## Computed Debye temperature, Poisson's ratio, mean nearest-neighbour distance and density for crystals of space group P3m1

The data set covers 11 crystals of space group P3m1. For each of them it gives the Debye temperature, Poisson's ratio, mean nearest-neighbour distance and density, calculated with MACE-MPA-0 using MACE.

| crystal | elastic Debye temperature (K) | Poisson's ratio | mean nearest-neighbour distance (Å) | density (g/cm³) |
|---|---|---|---|---|
| CuAgIrRu | 300.5 | 0.33 | 2.66 | 13.25 |
| VCrWN3 | 567.6 | 0.31 | 2.07 | 10.08 |
| ZrNbWC3 | 604.9 | 0.29 | 2.23 | 9.70 |
| TaNbVC3 | 674.7 | 0.25 | 2.18 | 9.41 |
| ZrHfSnO6 | 512.4 | 0.33 | 2.21 | 8.01 |
| Al4Co3Ni4 | 422.2 | 0.35 | 2.39 | 6.46 |
| ZrCrSiN3 | 574.4 | 0.31 | 2.02 | 6.17 |
| ZnCd2Se3 | 188.0 | 0.34 | 2.59 | 5.22 |
| In2BP3 | 256.9 | 0.37 | 2.29 | 4.27 |
| Si4GeSn | 361.9 | 0.30 | 2.43 | 3.62 |
| Al2GaB3P6 | 493.6 | 0.29 | 2.10 | 2.97 |

Across the table, a lower Debye temperature is mostly found in crystals whose Poisson's ratio is higher. For ZrHfSnO6 and Si4GeSn the tendency is reversed: Poisson's ratio 0.33 against 0.30, Debye temperature 512.4 K against 361.9 K, so ZrHfSnO6 has the higher Poisson's ratio but the higher Debye temperature. At the top end of the Poisson's ratio range stands In2BP3 with 0.37. The bottom end is TaNbVC3 with 0.25.